## Results for point defects in crystals that contain cadmium, outward shift of the neighbours and maximum shift of a host atom

The table below lists the outward shift of the neighbours and maximum shift of a host atom of 10 point defects in crystals that contain cadmium, all calculated with MACE-MPA-0 in MACE.

```
crystal      crystal structure                                                                  defect  mean outward shift of neighbours (Å)  max. shift of a host atom (Å)
MgCdSe2                  I-42d                                     Mg-on-Cd antisite, cell of 32 atoms                                  -0.1                            0.1
Cd2Pb3Te2S3                 Cm                       Pb-on-Te antisite (site 1 of 2), cell of 30 atoms                                   0.1                            0.1
ZnCdSiO4            I2_12_12_1                                            Cd vacancy, cell of 27 atoms                                   0.0                            0.1
CdS                      I-4m2     Cd vacancy, +2% biaxial strain in the (001) plane, cell of 31 atoms                                  -0.1                            0.1
CdSnTeSe                   R3m                                     Sn-on-Se antisite, cell of 28 atoms                                   0.0                            0.1
Zn2CdTe3                  P3m1                                     Zn-on-Cd antisite, cell of 24 atoms                                  -0.1                            0.2
CdCu2SnS4                I-42m                                      Cd-on-S antisite, cell of 32 atoms                                   0.3                            0.6
CdTe                     I-4m2  Te vacancy, +0.75% biaxial strain in the (001) plane, cell of 31 atoms                                  -0.1                            0.9
MgCdPCl             I2_12_12_1                                            Cd vacancy, cell of 31 atoms                                   0.9                            1.0
Mg4CdSe5                   R3m                              Se vacancy (site 1 of 5), cell of 29 atoms                                  -0.4                            1.1
```

The 3 crystals that contain magnesium have a mean maximum shift of a host atom of 0.7 Å, against 0.3 Å for the rest. The maximum shift of a host atom does not follow the outward shift of the neighbours in any clear way in this set.